Listed here are 13 films with (11-20) faces with their ionisation energy, minimum direct gap, electron affinity and surface energy. The values come from calculations with PBE, run in GPAW.

```
crystal,crystal structure,film,ionisation energy (eV),minimum direct gap (eV),electron affinity (eV),surface energy (J/m²)
KSbO3(11-20),R-3,11.0 Å,6.3,2.3,3.98,0.5
CuAgBr2(11-20),R3m,6.3 Å,5.6,1.7,3.89,0.0
Cd2SeS(11-20),R3m,8.6 Å,5.9,1.5,4.38,0.3
GaInBi2(11-20),P3m1,7.0 Å,4.5,0.7,4.11,0.2
HgZnTe2(11-20),R3m,11.3 Å,5.1,0.9,4.22,0.1
MgZn3O4(11-20),P3m1,4.9 Å,5.8,1.9,3.98,1.0
ZnCdTeSe(11-20),P3m1,4.4 Å,5.8,2.3,3.47,0.2
CaAl2SiPb(11-20),P3m1,4.3 Å,4.3,0.8,3.52,0.6
GaInAs2(11-20),R3m,8.4 Å,5.0,1.0,4.01,0.5
CaClF(11-20),P6_3/mmc,5.9 Å,6.7,4.8,1.88,0.5
In2CS(11-20),R3m,11.5 Å,4.8,0.4,4.44,0.7
Sn2TeSe(11-20),R-3m,4.4 Å,4.8,1.2,3.69,0.1
CaIF(11-20),P6_3/mmc,8.3 Å,5.8,3.6,2.19,0.1
```

Crystals with a higher ionisation energy tend to have a larger minimum direct gap as well. Compared with MgZn3O4(11-20), Cd2SeS(11-20) has a higher ionisation energy, 5.9 eV against 5.8 eV. Even so, its minimum direct gap of 1.5 eV is smaller than that of MgZn3O4(11-20), 1.9 eV.